VASP 6.6.1 calculations at the HSE06 level supplied the effective electron mass and band gap of the 8 crystals of space group P6_3/mmc collected here.

| crystal | electron mass (mₑ) | band gap (eV) |
|---|---|---|
| ScInS2 | 0.400 | 0.94 |
| Si | 0.267 | 1.00 |
| NaTaO2 | 1.167 | 2.33 |
| LiTaO2 | 1.698 | 2.73 |
| SnO2 | 0.298 | 3.64 |
| LaCuO2 | 0.775 | 3.93 |
| TiO2 | 0.975 | 5.00 |
| SiO2 | 0.602 | 7.19 |

Si has the smallest effective electron mass in the set, 0.267 mₑ, while that of LiTaO2 is the largest, at 1.698 mₑ. In this table, effective electron mass and band gap show no clear relation.